### Calculated net spin moment per atom, mean nearest-neighbour distance and band gap of crystals that contain oxygen

This table brings together the net spin moment per atom, mean nearest-neighbour distance and band gap of 14 crystals that contain oxygen. The numbers come from calculations with PBEsol in VASP.

| crystal | structure | net moment per atom (μB) | mean nearest-neighbour distance (Å) | band gap (eV) |
|---|---|---|---|---|
| Gd2O3 | Ia-3 | 2.8 | 2.2808 | 2.870 |
| FeO | zinc blende | 2.0 | 1.9665 | 0.000 |
| MgMnCdO3 | P3m1 | 0.8 | 2.0282 | 0.000 |
| La2MnCoO6 | R-3 | 0.6 | 2.0162 | 0.000 |
| VCr2O6 | P-42_1m | 0.6 | 1.8711 | 0.000 |
| CrPO4 | Cmcm | 0.5 | 1.6070 | 0.723 |
| Ni3Cu2SbO8 | R-3m | 0.2 | 1.9603 | 0.000 |
| HfRuSn2O6 | I4/m | 0.2 | 2.0974 | 0.000 |
| La2VPtO6 | P4/mmm | 0.2 | 2.1212 | 0.000 |
| Sr3Ti2RuO9 | P-3m1 | 0.1 | 2.1062 | 0.000 |
| TiTaO4 | Cmmm | 0.1 | 1.9971 | 0.000 |
| Y2CoNiO6 | P4mm | 0.0 | 1.9490 | 0.000 |
| CrFeO3 | R32 | 0.0 | 1.9231 | 0.259 |
| MnPtO3 | R3c | 0.0 | 1.9862 | 0.000 |

The largest mean nearest-neighbour distance belongs to Gd2O3 and the smallest mean nearest-neighbour distance to CrPO4, with 2.2808 Å and 1.6070 Å respectively. The mean nearest-neighbour distance does not follow the net spin moment per atom in any obvious way here. Band gaps calculated with PBEsol are usually smaller than measured ones. These results don't show which of the crystals can be made in practice, and a few of them exist only on paper.